Each row of the table belongs to one of 10 films with (110) faces and shows its work function and density of states near the Fermi level, as the unnamed code calculates them with HSE06. A relaxation with r2SCAN precedes these calculations and supplies the structures.

```
crystal        crystal structure    film  work function (eV)  DOS within 0.2 eV of the Fermi level (states/eV per atom)
Y4TaN5(110)                   I4  10.5 Å                 2.5                                                      0.337
Ta3WMo2(110)              P4/mmm   9.0 Å                 4.8                                                      0.632
TaMoN(110)                P4/nmm   4.3 Å                 3.8                                                      0.337
Y4HfN5(110)                 I4/m   5.3 Å                 2.3                                                      0.230
YPt2Ge2(110)              P4/nmm   8.4 Å                 4.3                                                      0.227
Al4Ni5Cu(110)             P4/mmm   4.1 Å                 4.7                                                      0.423
Al3CuRu2(110)             P4/mmm   8.6 Å                 4.7                                                      0.323
MoAs2(110)                  C2/m  12.1 Å                 4.8                                                      0.370
Ta2Ni3(110)               P4/nmm   8.9 Å                 4.8                                                      0.427
PdPt2(110)                I4/mmm   5.9 Å                 5.5                                                      1.004
```

Of all entries, PdPt2(110) has the highest density of states near the Fermi level, at 1.004 states/eV per atom, and YPt2Ge2(110) the lowest density of states near the Fermi level, at 0.227 states/eV per atom. As a rule, the density of states near the Fermi level is higher where the work function is larger. The tendency does not hold for YPt2Ge2(110) and Y4TaN5(110). Although YPt2Ge2(110) has a larger work function (4.3 eV against 2.5 eV), its density of states near the Fermi level is lower than that of Y4TaN5(110) (0.227 states/eV per atom against 0.337 states/eV per atom). If we average over the 3 crystals that contain yttrium, we obtain a density of states near the Fermi level of 0.265 states/eV per atom. The remaining crystals give 0.502 states/eV per atom.